# Computed volumes per atom for crystals that contain tellurium

For 11 crystals that contain tellurium, the table lists volumes per atom. These are calculated values, obtained with optB88-vdW in SIESTA 5.4.2. The mean atomic mass isn't a calculated result, of course: it follows directly from the formula.

```
crystal	structure	mean atomic mass (u)	volume per atom (Å³)
GaAsTeSe2	Cm	86.04	25.786
AuPTeI	Pmc2_1	120.61	28.306
ZnCu2SiTe4	I-42m	91.37	28.149
Sc4Ge2Te5Se3	R3m	85.71	29.679
Ga2TeSe	Cm	86.50	28.796
TeS3	Im-3m	55.95	21.732
Ge2SbAsTe5	P3m1	108.88	30.579
Sc2Te2ICl	P3m1	84.58	30.977
PbBi2Te4	I-4m2	162.22	37.614
IrTe2	C2/m	149.14	25.565
Au2P3TeI2	Pm	108.53	26.581
```

As far as this table goes, knowing the mean atomic mass of a crystal tells you little about its volume per atom.